In the table, 8 crystals that contain carbon are listed together with their density and mean nearest-neighbour distance, obtained from LDA calculations performed in GPAW.

\begin{tabular}{lrr}
\hline
crystal & density (g/cm³) & mean nearest-neighbour distance (Å) \\
\hline
TiC (P6\_3mc) & 4.4 & 2.0059 \\
MgCoNi2C (P4/mmm) & 6.9 & 2.0063 \\
Mo2C (Pbcn) & 9.5 & 2.0697 \\
Ge3C (R3m) & 5.7 & 2.1064 \\
MoC (NiAs type) & 8.9 & 2.1747 \\
Si14SnC (P-42m) & 2.9 & 2.2214 \\
HfNb3C4 (Pm-3m) & 9.5 & 2.2269 \\
Y6GaPbBC (P4mm) & 6.1 & 2.5899 \\
\hline
\end{tabular}

No clear relation between mean nearest-neighbour distance and density is apparent in this table.